# Density and Fermi velocity of crystals of space group R-3m that contain molybdenum

Calculations with PBEsol in GPAW give the density and Fermi velocity of 8 crystals of space group R-3m that contain molybdenum, collected in the table below.

```
crystal  density (g/cm³)  mean Fermi velocity (×10⁵ m/s)
LiMoC2              5.09                             4.4
TiMoSi2             5.33                             3.4
TiMoN2              7.46                             5.5
AlMo3               8.65                             4.2
CoMo               10.01                             4.3
NbMo3              10.02                             7.4
TaMo3              12.29                             7.5
TaMo               13.64                             5.6
```

TaMo tops the list for density with 13.64 g/cm³, while LiMoC2 comes last with 5.09 g/cm³. By and large, the higher the Fermi velocity, the higher the density. The tendency has exceptions, among them LiMoC2 and AlMo3. Although the Fermi velocity of LiMoC2 is higher, at 4.4 ×10⁵ m/s against 4.2 ×10⁵ m/s, its density is lower: 5.09 g/cm³ against 8.65 g/cm³. The comparison of TiMoN2 with CoMo runs against the trend as well. Although TiMoN2 has the higher Fermi velocity (5.5 ×10⁵ m/s versus 4.3 ×10⁵ m/s), the density of TiMoN2, at 7.46 g/cm³, is lower than the 10.01 g/cm³ found for CoMo.